Computed density, lattice parameter a and formation energy for crystals of space group P6_3/mmc that contain iridium

In VASP, with r2SCAN, the density, lattice parameter a and formation energy were calculated for 6 crystals of space group P6_3/mmc that contain iridium, and the table reports the results. From the formula alone follows the mean atomic mass, which is therefore not a calculated quantity.

| crystal | density (g/cm³) | mean atomic mass (u) | a (Å) | formation energy (eV/atom) |
|---|---|---|---|---|
| Al3Ir | 7.428 | 68.29 | 4.268 | −0.7631 |
| Ir3W | 21.731 | 190.12 | 5.520 | −0.3592 |
| Mg3Ir | 6.003 | 66.28 | 4.544 | −0.3582 |
| Ir2Si | 16.718 | 137.51 | 4.164 | −0.3149 |
| CoIrSi | 12.944 | 93.08 | 3.939 | −0.3055 |
| NiIrGe | 13.393 | 107.85 | 4.175 | −0.1347 |

The lattice parameter a ranges from 3.939 Å for CoIrSi to 5.520 Å for Ir3W. In general, a higher formation energy goes with a smaller lattice parameter a in this table. Compare Ir3W and Al3Ir. Although the formation energy of Ir3W is higher (−0.3592 eV/atom against −0.7631 eV/atom), its lattice parameter a (5.520 Å) is larger than the 4.268 Å of Al3Ir.